# Crystals that contain tantalum: density of states near the Fermi level and mean nearest-neighbour distance

The table lists the density of states near the Fermi level and mean nearest-neighbour distance of 11 crystals that contain tantalum, calculated with PBEsol in GPAW 26.7.0. The mean atomic mass is not a result of the calculations but follows from the formula.

```
crystal	structure	DOS within 0.2 eV of the Fermi level (states/eV per atom)	mean nearest-neighbour distance (Å)	mean atomic mass (u)
Ta2W	I4/mmm	0.92	2.7713	181.9
TaSiGe	I4mm	0.28	2.7103	93.9
LiTaRu2	Heusler	0.82	2.6199	97.5
Ta2Si3Ge	C2	0.33	2.5601	86.5
Ta2CoCu	Amm2	0.97	2.5227	121.1
TaAl2CoNi2	Amm2	0.56	2.4884	68.5
TaS2	Pnnm	0.54	2.4169	81.7
Ba2TaSbO6	P4/mmm	0.12	2.2245	67.3
Ta4GeC3	P-43m	0.37	2.1447	104.1
BaTaNb2O6	Cm	0.32	2.0243	60.0
ZrTa2SiC4	P3m1	0.60	2.0076	66.2
```

- A higher mean atomic mass tends to go with a larger mean nearest-neighbour distance.
- Compare Ta2CoCu with TaSiGe: Ta2CoCu has the higher mean atomic mass (121.1 u versus 93.9 u) but the smaller mean nearest-neighbour distance (2.5227 Å versus 2.7103 Å).
- The mean nearest-neighbour distance ranges from 2.0076 Å for ZrTa2SiC4 to 2.7713 Å for Ta2W.